Calculations with rev-vdW-DF2 in VASP gave the band gap and mean nearest-neighbour distance of the 8 crystals that contain indium listed here.

| crystal | structure | band gap (eV) | mean nearest-neighbour distance (Å) |
|---|---|---|---|
| GaInS2 | P-6m2 | 0.885 | 2.4505 |
| GaInS2 | I4/mcm | 0.000 | 2.4693 |
| Al4In2PN5 | P3m1 | 0.000 | 1.9895 |
| In2SbI | P-6m2 | 0.000 | 3.0032 |
| InBiS2 | P3m1 | 1.051 | 2.6880 |
| AlIn3Se4 | Cm | 0.489 | 2.5808 |
| Al2In3P5 | I-4m2 | 1.151 | 2.4728 |
| InSbAsP | R3m | 0.000 | 2.6365 |

Comparing band gap with mean nearest-neighbour distance for these crystals gave no clear tendency in either direction.